Calculated shear modulus and elastic constant C11 for 14 crystals that contain silver. Method: MACE-MPA-0+D3(BJ). Code: MACE.

| crystal | structure | shear modulus (GPa) | C11 (GPa) |
|---|---|---|---|
| Li7Ag2N3 | R-3m | 39.9 | 133.47 |
| ScAlAg2O4 | P-6m2 | 55.5 | 231.79 |
| AgBiSbI | R3m | 5.9 | 42.28 |
| NaAgCO3 | P6_3/mmc | 13.5 | 126.25 |
| Na2InAgO2 | I4mm | 8.4 | 82.57 |
| Al5AgSe8 | F-43m | 21.4 | 89.53 |
| Ca3Ag3As2P | P-62m | 42.4 | 128.22 |
| AgCl | wurtzite | 0.5 | 35.81 |
| AlAgTe2 | P3m1 | 8.3 | 71.77 |
| ScAgPt3O8 | R3m | 30.4 | 237.56 |
| InAgPt3O8 | R3m | 30.4 | 213.08 |
| Cs3AgO | P6_3/mmc | 9.1 | 22.98 |
| LiTaNbAgO6 | R3 | 60.0 | 224.65 |
| LiAgCl2 | P4/mmm | 12.5 | 55.60 |

Elastic constant C11 runs from 22.98 GPa for Cs3AgO up to 237.56 GPa for ScAgPt3O8. Trend: higher elastic constant C11, higher shear modulus. It holds for most rows, not all. ScAgPt3O8 is an exception with respect to Ca3Ag3As2P. Its elastic constant C11 is higher (237.56 GPa against 128.22 GPa), but its shear modulus is lower (30.4 GPa against 42.4 GPa). AgBiSbI and Cs3AgO are another exception. AgBiSbI has the higher elastic constant C11 (42.28 GPa against 22.98 GPa), but its shear modulus is lower (5.9 GPa against 9.1 GPa). Elastic constant C11 is almost equal for NaAgCO3 and Ca3Ag3As2P, at 126.25 GPa and 128.22 GPa. But shear modulus is 13.5 GPa for NaAgCO3 and 42.4 GPa for Ca3Ag3As2P.